# Mean nearest-neighbour distance and density of states near the Fermi level of films with (001) faces

This table covers 9 films with (001) faces. It shows mean nearest-neighbour distance and density of states near the Fermi level. Each value is an r2SCAN result from VASP 6.6.1.

```
crystal	crystal structure	film	mean nearest-neighbour distance (Å)	DOS within 0.2 eV of the Fermi level (states/eV per atom)
LiFeO2(001)	I4_1/amd	4.1 Å	2.02	0.19
Mg4Ni3(001)	C2/m	10.7 Å	2.46	0.66
GeC(001)	rock salt	10.8 Å	2.14	0.30
NbIrSi(001)	Pnma	14.5 Å	2.48	0.57
Nb3CN2(001)	Immm	18.8 Å	2.15	0.41
ThN(001)	rock salt	10.2 Å	2.41	0.41
RhTe2(001)	Pa-3	12.9 Å	2.64	0.47
NbC(001)	rock salt	4.4 Å	2.13	0.34
ReW2(001)	Fmmm	6.6 Å	2.65	0.91
```

As a rule, a larger mean nearest-neighbour distance goes with a higher density of states near the Fermi level. Some crystals may not follow it. RhTe2(001) goes against this. Its mean nearest-neighbour distance is larger than that of Mg4Ni3(001), 2.64 Å against 2.46 Å. Yet its density of states near the Fermi level is lower: 0.47 states/eV per atom against 0.66 states/eV per atom.